### Exercise: comparing elastic constant C13, shear modulus and density across crystals of three elements

In this exercise we look at 17 crystals of three elements. For each one, the elastic constant C13, shear modulus and density were calculated with PET-OMat-S, using UPET.

```
crystal,C13 (GPa),shear modulus (GPa),density (g/cm³)
Ga4InN5 (R3m),68.8,91.0,6.1
Al5Co3Ir2 (P-6m2),64.2,38.2,8.2
GaBP2 (P-4m2),69.5,75.8,3.7
CuAgIr (P3m1),101.3,65.0,13.8
BaZrGa6 (P4/mmm),35.5,29.7,6.3
CoCu2Ag (P-6m2),82.9,42.4,9.2
Ti2NbRu3 (P4/mmm),158.8,90.8,9.0
Ni7IrSi4 (P-3m1),131.0,65.0,8.8
La2Al3Fe (R-3m),47.7,38.6,5.4
Ga7SbAs6 (I-4m2),39.8,35.9,5.1
YInN2 (P-3m1),79.3,93.2,6.9
La2BiSb (R-3m),38.0,24.4,7.0
AlGa4Co5 (P4/mmm),150.3,66.1,8.4
Fe3Co2Pt (P4/mmm),162.3,74.9,10.8
Mg2HgTe3 (I-4m2),29.2,11.6,5.0
VCo6Ge6 (P6/mmm),100.5,94.0,8.3
TaCo6Mo (P4/mmm),171.2,120.3,11.1
```

Comparing the columns, crystals with a higher density mostly have a higher elastic constant C13 as well. Compare BaZrGa6 and GaBP2. BaZrGa6 has the higher density, 6.3 g/cm³ against 3.7 g/cm³. But its elastic constant C13, 35.5 GPa, is lower than the 69.5 GPa of GaBP2. The highest density in the table belongs to CuAgIr (13.8 g/cm³). The lowest belongs to GaBP2 (3.7 g/cm³).